Calculations with rSCAN in GPAW gave the band gaps of 8 crystals of space group P-3m1. These values are collected in the table. Before these calculations, the structures had been relaxed with PBE+D3(BJ). The mean atomic mass was worked out from the formula. The calculations did not produce it.

| crystal | mean atomic mass (u) | band gap (eV) |
|---|---|---|
| ZrSeS | 67 | 0.665 |
| MoSeS | 69 | 0.650 |
| W2TeSe3 | 122 | 0.505 |
| WTeS | 114 | 0.308 |
| NbWSe4 | 99 | 0.000 |
| ReWSe2S2 | 99 | 0.000 |
| Nb2CS2 | 52 | 0.000 |
| Re2TeSe3 | 123 | 0.000 |

The table shows no clear relation between the mean atomic mass and the band gap.